Gap between filled and empty levels and maximum atomic spin moment of point defects in crystals that contain silicon

This page lists the gap between filled and empty levels and maximum atomic spin moment of 8 point defects in crystals that contain silicon. I calculated all values with r2SCAN+rVV10 in the unnamed code.

```
crystal  crystal structure                        defect  gap between filled and empty levels (eV)  max. spin moment of an atom (μB)
Y2Si2O7             P2_1/m     B-doped, cell of 44 atoms                                       1.0                              0.38
GeSiC2               P-6m2  Ge vacancy, cell of 35 atoms                                       0.0                              0.61
Si                    Cmcm    Mo-doped, cell of 36 atoms                                       0.4                              1.40
CuSiO3                Pmma                        25% Sn                                       1.1                              0.71
BaSi2                 Pnma    Mn-doped, cell of 24 atoms                                       0.1                              4.04
SiC                   P3m1    Co-doped, cell of 40 atoms                                       0.0                              1.04
SiS2                  Ibam    Bi-doped, cell of 48 atoms                                       0.4                              0.27
Ni2SiO4             spinel     F-doped, cell of 28 atoms                                       0.9                              1.69
```

Knowing the maximum atomic spin moment of a crystal here tells you little about its gap between filled and empty levels. Of all entries, Mn-doped BaSi2 has the largest maximum atomic spin moment, at 4.04 μB, and Bi-doped SiS2 has the smallest, at 0.27 μB.